## Calculated elastic constant C33, elastic constant C44 and lattice parameter a for crystals of space group P-4m2 that contain antimony

For 8 crystals of space group P-4m2 that contain antimony, the elastic constant C33, elastic constant C44 and lattice parameter a were calculated with LDA. The calculations were done in GPAW. The table shows the results. The mean atomic mass is not a calculated result. It follows directly from the chemical formula.

\begin{tabular}{lrrrr}
\hline
crystal & C33 (GPa) & C44 (GPa) & a (Å) & mean atomic mass (u) \\
\hline
GaInSb2 & 75 & 32.9 & 4.403 & 107.0 \\
Ga3InSb4 & 79 & 35.4 & 4.348 & 101.4 \\
InAlSb2 & 74 & 34.1 & 4.426 & 96.3 \\
In2SbP & 82 & 33.9 & 4.327 & 95.6 \\
InBSb2 & 118 & 40.2 & 4.007 & 92.3 \\
Al3InSb4 & 79 & 36.4 & 4.373 & 85.4 \\
Al3GaSb4 & 86 & 39.7 & 4.308 & 79.7 \\
Al2SbAs & 97 & 44.6 & 4.149 & 62.7 \\
\hline
\end{tabular}

Of all crystals in the table, Al2SbAs has the highest elastic constant C44, at 44.6 GPa. GaInSb2 has the lowest elastic constant C44, at 32.9 GPa. The elastic constant C44 and the mean atomic mass seem to move in opposite directions. There may be exceptions to this. The trend does not hold for Ga3InSb4 and In2SbP. Ga3InSb4 has an elastic constant C44 of 35.4 GPa, while In2SbP has 33.9 GPa. However, Ga3InSb4 has a mean atomic mass of 101.4 u, which is higher than the 95.6 u of In2SbP.